### Table of change in volume per atom, gap between filled and empty levels and distance to the site's neighbours for germanium-doped crystals that contain carbon

The calculations used r2SCAN as implemented in VASP. They were carried out for 8 germanium-doped crystals that contain carbon. The table gives the resulting change in volume per atom, gap between filled and empty levels and distance to the site's neighbours.

```
crystal,crystal structure,defect,change in volume (%),gap between filled and empty levels (eV),mean distance to neighbours (Å)
Al4C3,R-3m,"Ge-doped, cell of 28 atoms",1.1,0.00,2.1366
LiBC,P6_3/mmc,"Ge-doped, cell of 54 atoms",3.5,0.00,1.8061
Sc4C3,I-43d,"Ge-doped, cell of 28 atoms",5.3,0.42,2.5105
Ag2CO3,P2_1/m,"Ge-doped, cell of 36 atoms",2.8,0.56,1.7274
Si5SnC6,Cm,"Ge-doped, cell of 24 atoms",1.2,1.29,1.9688
Si4SnC5,Cm,"Ge-doped, cell of 30 atoms",1.0,1.41,1.9808
SiC,wurtzite,"Ge-doped, cell of 48 atoms",0.6,2.66,1.9576
SiC2N4,Pn-3m,"Ge-doped, cell of 56 atoms",-3.0,3.05,1.6216
```

The 4 crystals that contain silicon have a mean gap between filled and empty levels of 2.10 eV. The others have a mean of 0.24 eV. Crystals with a larger gap between filled and empty levels mostly have a smaller change in volume per atom. Compare Ge-doped Ag2CO3 with Ge-doped Al4C3. Ge-doped Ag2CO3 has the larger gap between filled and empty levels of the two, 0.56 eV against 0.00 eV. Its change in volume per atom is still larger, 2.8 % against 1.1 %. This pair is an exception.